Crystals of space group P-4m2: elastic constant C44, mean nearest-neighbour distance and elastic constant C13

The table lists the elastic constant C44, mean nearest-neighbour distance and elastic constant C13 of 14 crystals of space group P-4m2, calculated with PET-OMat-S in UPET.

```
crystal      C44 (GPa)  mean nearest-neighbour distance (Å)  C13 (GPa)
Fe2Co3Ni3          138                                 2.48      149.3
GaInN2             104                                 2.04      109.6
V3Fe3Co2            98                                 2.46      153.7
FeNi3Pd3Pt          89                                 2.59      147.0
TiV3Mn8             72                                 2.45      170.2
GaAlP2              62                                 2.38       55.4
Ti3VO8              40                                 1.95      131.4
BeCuS2              39                                 2.15       71.2
Co2PCl              31                                 2.22       56.6
Li2TiCoAs2          26                                 2.56       30.3
In3AgAs2Te2         24                                 2.73       33.6
Ca2Sn2Pb3Sb         14                                 3.43       32.1
Ni2SbBr             10                                 2.46       50.5
RbScCuN2             0                                 2.29       18.8
```

- TiV3Mn8 shows the highest elastic constant C13, 170.2 GPa. At the other end, RbScCuN2 has the lowest elastic constant C13, 18.8 GPa.
- On the whole, the elastic constant C13 and the elastic constant C44 rise together, with a higher elastic constant C13 mostly matching a higher elastic constant C44.
- TiV3Mn8 and GaInN2 run against this tendency. TiV3Mn8 has the higher elastic constant C13 of the two (170.2 GPa against 109.6 GPa), yet its elastic constant C44 is lower (72 GPa against 104 GPa).
- The mean elastic constant C13 is 151.8 GPa among the 3 crystals that contain vanadium and 68.6 GPa among the others.

Calculations such as these cannot show whether every crystal in the set can be made. Some are known only on paper.